Here are 11 zinc vacancies, each with its defect formation energy and outward shift of the neighbours as calculated by PBEsol. The calculations were run in VASP.

| crystal | crystal structure | defect | defect formation energy (eV) | mean outward shift of neighbours (Å) |
|---|---|---|---|---|
| ZnCdO2 | P3m1 | Zn vacancy (site 1 of 2), cell of 31 atoms | 5.66 | 0.196 |
| MgZn4O5 | R3m | Zn vacancy (site 4 of 4), cell of 29 atoms | 5.55 | 0.222 |
| MgZnO2 | R-3m | Zn vacancy, −3% biaxial strain in the (0001) plane, cell of 27 atoms | 4.76 | 0.110 |
| Mg2Zn3SeS4 | R3m | Zn vacancy (site 3 of 3), cell of 39 atoms | 4.17 | 0.002 |
| ZnS | P6_3mc | Zn vacancy (site 1 of 2), +1.6% biaxial strain in the (0001) plane, cell of 31 atoms | 4.11 | −0.026 |
| Zn2SeS | P-4m2 | Zn vacancy, cell of 31 atoms | 3.49 | −0.120 |
| Zn2PBr | R3m | Zn vacancy (3-fold site), cell of 27 atoms | 2.44 | −0.230 |
| Zn6Te3Se2S | Pm | Zn vacancy (site 3 of 6), cell of 23 atoms | 2.23 | −0.222 |
| ZnNi | P4/mmm | Zn vacancy, cell of 31 atoms | 2.20 | −0.039 |
| Cu2ZnSnS4 | I-42m | Zn vacancy, cell of 31 atoms | 2.18 | −0.117 |
| ZnCu2GeS4 | I-42m | Zn vacancy, cell of 31 atoms | 2.08 | −0.142 |

Of all the crystals in the table, the Zn vacancy in ZnCdO2 has the highest defect formation energy, at 5.66 eV, and the Zn vacancy in ZnCu2GeS4 has the lowest, at 2.08 eV. There is a general tendency in the table for a higher defect formation energy to go along with a larger outward shift of the neighbours. One exception is the Zn vacancy in Zn2PBr. Its defect formation energy of 2.44 eV is higher than the 2.18 eV of the Zn vacancy in Cu2ZnSnS4, but its outward shift of the neighbours, at −0.230 Å, is smaller than that of the Zn vacancy in Cu2ZnSnS4, at −0.117 Å. The Zn vacancy in Zn6Te3Se2S and the Zn vacancy in ZnNi are a near match in defect formation energy (2.23 eV and 2.20 eV) but not in outward shift of the neighbours, which is −0.222 Å for the Zn vacancy in Zn6Te3Se2S and −0.039 Å for the Zn vacancy in ZnNi. If we separate the 3 crystals that contain oxygen from the rest, the mean defect formation energy comes to 5.32 eV for that group and 2.86 eV for the others.

The defects are neutral, and the energies listed assume that atoms are exchanged with the pure elements.